Listed below are 14 crystals of space group P4mm that contain oxygen with their lattice parameter a, density of states near the Fermi level and formation energy, all calculated with rev-vdW-DF2 using VASP.

```
crystal	a (Å)	DOS within 0.2 eV of the Fermi level (states/eV per atom)	formation energy (eV/atom)
Sc2CoIrO6	3.74	0.4	-1.7804
Cr2SnPbO6	3.73	0.4	-1.7147
Cr2GePbO6	3.70	0.4	-1.6606
SnPbBr2O2	3.81	0.5	-1.1627
CoNiBi2O6	3.71	0.5	-1.1615
GeSnBr2O2	3.67	0.5	-1.0812
MgCu3O4	3.86	0.3	-1.0509
ZnHgSn2O4	3.93	0.1	-1.0050
ZnCu2SnO4	3.86	0.3	-0.9164
GaCuO2	3.94	0.4	-0.8842
ZnCuO2	3.90	0.2	-0.8571
CdCu2PbO4	3.90	0.3	-0.7108
CoIrAs2O6	3.86	0.5	-0.6286
TlAuO2	4.22	0.7	-0.2526
```

Of all entries, TlAuO2 has the largest lattice parameter a (4.22 Å) and GeSnBr2O2 the smallest lattice parameter a (3.67 Å). Crystals with a higher formation energy tend to have a larger lattice parameter a. GeSnBr2O2 has a higher formation energy than Sc2CoIrO6, -1.0812 eV/atom against -1.7804 eV/atom. Its lattice parameter a is nevertheless smaller, 3.67 Å against 3.74 Å.